Using VASP 6.6.1 with PBE+D3, we computed band gap and volume per atom for 10 crystals that contain indium. The values follow.

| crystal | structure | band gap (eV) | volume per atom (Å³) |
|---|---|---|---|
| InBi | P4/nmm | 0.0 | 30.6 |
| AlIn2SbAs2 | Imm2 | 0.0 | 29.0 |
| GaIn3As4 | P-43m | 0.0 | 27.4 |
| Ga3InSbAs3 | Cm | 0.0 | 26.1 |
| In2PN | P-6m2 | 0.0 | 21.4 |
| InAu | P4/mmm | 0.0 | 20.8 |
| InBP2 | R3m | 0.0 | 18.2 |
| InB3As4 | P-43m | 0.0 | 17.2 |
| AlInCu2O4 | P-3m1 | 0.6 | 12.0 |
| InAlN2 | P4/mmm | 1.2 | 10.8 |

Values of volume per atom run from 10.8 Å³ (InAlN2) up to 30.6 Å³ (InBi). Broadly, a crystal with a larger band gap has a smaller volume per atom. For the 4 entries that contain arsenic, the mean volume per atom comes to 24.9 Å³, compared with 19.0 Å³ for the rest. Such calculations do not establish that each crystal can be made, and some of them exist only on paper.